## Results for crystals that contain cadmium: density, band gap, Debye temperature and bulk modulus

Below are density, band gap, Debye temperature and bulk modulus of 13 crystals that contain cadmium. All values come from r2SCAN calculations run in GPAW.

| crystal | density (g/cm³) | band gap (eV) | elastic Debye temperature (K) | bulk modulus (GPa) |
|---|---|---|---|---|
| Cd3TeS2 (P3m1) | 5.18 | 0.339 | 192.5 | 52 |
| Zn2CdTe3 (P3m1) | 5.69 | 1.377 | 202.8 | 46 |
| ZnCd3S4 (P-43m) | 4.65 | 1.723 | 246.8 | 65 |
| LiAlCd2Te4 (I-42m) | 4.91 | 2.068 | 179.4 | 35 |
| ZnCdHg2SeS3 (Pmm2) | 6.28 | 0.583 | 194.2 | 60 |
| Cd2TeSe (Pmn2_1) | 5.64 | 0.843 | 173.1 | 44 |
| AlCd2AgS4 (I-42m) | 4.35 | 1.780 | 244.0 | 65 |
| LiLaCdSb2 (Pmmm) | 6.33 | 0.000 | 219.0 | 50 |
| ZnCdSe2 (R3m) | 5.45 | 1.178 | 221.8 | 57 |
| BaCd2P2 (P-3m1) | 5.46 | 1.056 | 282.6 | 57 |
| Cd2Hg2SeS3 (Pmm2) | 6.24 | 0.499 | 175.4 | 57 |
| CdTe (P3_121) | 6.39 | 0.608 | 180.7 | 46 |
| ZnCd2Te3 (P3m1) | 5.69 | 1.187 | 179.1 | 43 |

As a rule, though not without exceptions, a crystal with a higher bulk modulus also has a higher Debye temperature. Not every pair follows this. For Cd2Hg2SeS3 the bulk modulus is 57 GPa, for Zn2CdTe3 it is 46 GPa, yet the Debye temperature of Cd2Hg2SeS3, at 175.4 K, is lower than the 202.8 K of Zn2CdTe3. Averaged over the 6 crystals that contain tellurium, the bulk modulus is 44 GPa, against 59 GPa for the remaining ones. These calculations do not show whether all of these crystals can be made, and some exist only on paper.